# Substitution energy and density of states near the Fermi level of molybdenum-doped crystals that contain titanium

Calculations with PBE in SIESTA were carried out for 6 molybdenum-doped crystals that contain titanium, and the resulting substitution energy and density of states near the Fermi level are tabulated below.

| crystal | crystal structure | defect | substitution energy (eV) | DOS within 0.4 eV of the Fermi level (states/eV per atom) |
|---|---|---|---|---|
| HfTi3 | P4/mmm | Mo-doped, cell of 32 atoms | 0.199 | 1.7 |
| ZrTi2H3 | Ama2 | Mo-doped, cell of 24 atoms | 0.609 | 0.6 |
| Ti3NbSi8 | Cm | Mo-doped, cell of 24 atoms | 1.362 | 0.4 |
| Ti5CN4 | I4/m | Mo-doped, cell of 30 atoms | 2.650 | 0.4 |
| HfTiN2 | P3m1 | Mo-doped, cell of 48 atoms | 2.655 | 0.4 |
| Ti3WC4 | R-3m | Mo-doped, cell of 32 atoms | 1.463 | 0.3 |

The highest substitution energy in the table is found for Mo-doped HfTiN2 (2.655 eV), the lowest for Mo-doped HfTi3 (0.199 eV). A tendency is seen for the substitution energy to be lower in crystals whose density of states near the Fermi level is higher. Mo-doped HfTiN2 does not follow this tendency. Compared with Mo-doped Ti3WC4, it has the higher density of states near the Fermi level (0.4 states/eV per atom against 0.3 states/eV per atom), but the higher substitution energy (2.655 eV against 1.463 eV).